## Calculated volume per atom and density of crystals that contain silver

This table covers 13 crystals that contain silver. Their volume per atom and density were calculated with SevenNet-0 using SevenNet.

```
crystal        structure  volume per atom (Å³)  density (g/cm³)
In4Co5NiAgPd        Pmm2                 16.89            8.412
Al4NiAgIr2          Cmmm                 14.11            9.693
Cs2AgSbCl6         Fm-3m                 32.05            3.669
MgAg2SiTe4          Aem2                 32.32            4.999
Na3Ag3P2            Pmmm                 24.82            3.801
In5AgS8            F-43m                 23.73            4.690
MgAg2SiTe4         I-42m                 32.13            5.030
Ag3W          Cu3Au type                 17.61           11.964
Ag2Br3              R-3c                 27.19            5.564
GaAgSe2            I-42d                 25.82            5.396
In2CuAg5            Pmm2                 18.23            9.479
CaAgAs             P-62m                 21.95            5.620
La2GaAg3O6          C2/m                 17.15            6.191
```

In this set the density is highest for Ag3W (11.964 g/cm³) and lowest for Cs2AgSbCl6 (3.669 g/cm³). Crystals with a larger volume per atom tend to have a lower density.

Compared with Na3Ag3P2, MgAg2SiTe4 (I-42m) has a larger volume per atom, 32.13 Å³ against 24.82 Å³. Even so, its density of 5.030 g/cm³ is higher than that of Na3Ag3P2, 3.801 g/cm³. Mean atomic masses of 97.32 u for MgAg2SiTe4 (I-42m) and 56.82 u for Na3Ag3P2 explain the order. The atoms of MgAg2SiTe4 (I-42m) take up more room, yet they are heavier by a greater factor, so MgAg2SiTe4 (I-42m) is the denser crystal.